The density of states near the Fermi level, density and volume per atom shown here for 9 crystals that contain vanadium were obtained by calculation, with LAK as the method and VASP as the program.

```
crystal    structure  DOS within 0.2 eV of the Fermi level (states/eV per atom)  density (g/cm³)  volume per atom (Å³)
VAlB4           Pmmm                                                       0.29             4.16                  8.05
VC         rock salt                                                       0.55             5.74                  9.11
Hf2Ti2VN5       R-3m                                                       0.46             9.14                 10.42
VWSi4           C2/m                                                       0.30             7.33                 13.11
VW2Si6          Fmmm                                                       0.29             8.13                 13.32
Ta2VSi6         Fmmm                                                       0.31             7.59                 14.13
V3Ga            Cmmm                                                       0.87             6.52                 14.18
VGa           P4/mmm                                                       0.68             7.02                 14.28
VPt             Pmma                                                       0.99            14.18                 14.40
```

Of all the crystals listed, VPt has the largest volume per atom (14.40 Å³) and VAlB4 the smallest (8.05 Å³). On the whole, crystals with a higher density of states near the Fermi level also have a larger volume per atom, though the pattern is not without exceptions. VC does not fit this tendency: its density of states near the Fermi level is higher than that of VW2Si6 (0.55 states/eV per atom against 0.29 states/eV per atom), yet its volume per atom is smaller (9.11 Å³ against 13.32 Å³).